Listed are 6 crystals that contain caesium. For each, mean nearest-neighbour distance and lattice thermal conductivity at 300 K were calculated with PBEsol, using Quantum ESPRESSO.

```
crystal                    mean nearest-neighbour distance (Å)  lattice thermal conductivity at 300 K (W/(m K))
CsAlC2O6 (R-3)                                            1.52                                              3.3
Cs2HgO2 (I4/mmm)                                          2.31                                              1.2
Cs2NaYF6 (Fm-3m)                                          2.39                                              0.8
CsCdF3 (cubic perovskite)                                 2.42                                              1.4
Cs2GeCl6 (Fm-3m)                                          2.60                                              0.5
Cs2PtCl6 (Fm-3m)                                          2.61                                              0.5
```

The data show a general tendency for lattice thermal conductivity at 300 K to fall as mean nearest-neighbour distance rises. CsCdF3 and Cs2HgO2 do not follow this tendency. The mean nearest-neighbour distance of CsCdF3 is larger (2.42 Å vs. 2.31 Å), yet its lattice thermal conductivity at 300 K is higher than that of Cs2HgO2 (1.4 W/(m K) vs. 1.2 W/(m K)).